We calculated the density and volume per atom of 16 crystals that contain oxygen with MACE-MPA-0, using MACE 0.3.16. The results are collected in the table.

```
crystal     structure  density (g/cm³)  volume per atom (Å³)
VRuBi2O6       P4/mmm            8.882                  12.5
ScNbPb2O6      P4/mmm            7.717                  13.9
ZrTi2Pb3O9         Pm            7.125                  14.8
BaPdO2         P4/mmm            6.839                  16.7
LiAgSb2O6         R32            6.375                  11.8
Zn2SiSnO6         R-3            5.816                  10.7
MgZn4Cd3O8       P3m1            5.573                  14.0
Y6TeO12           R-3            5.321                  14.0
Sc2TaNbO8          Cm            5.184                  13.1
VAlCo2O6           R3            4.994                   9.7
MnCr2O4        spinel            4.653                  11.4
TaVO5            Cmcm            4.387                  16.9
VBrO2          P4/mmm            3.747                  18.0
Si2GeSnO8          C2            3.101                  16.8
LiAlO2            R3m            2.618                  10.5
Zr2SiGeO8          C2            2.293                  24.8
```

We found no clear connection between the density and the volume per atom of these crystals. Density follows from two numbers: the mean atomic mass in u and the volume per atom in Å³. Their quotient times 1.6605 is the density in g/cm³. The volume per atom ranged from 9.7 Å³ for VAlCo2O6 to 24.8 Å³ for Zr2SiGeO8.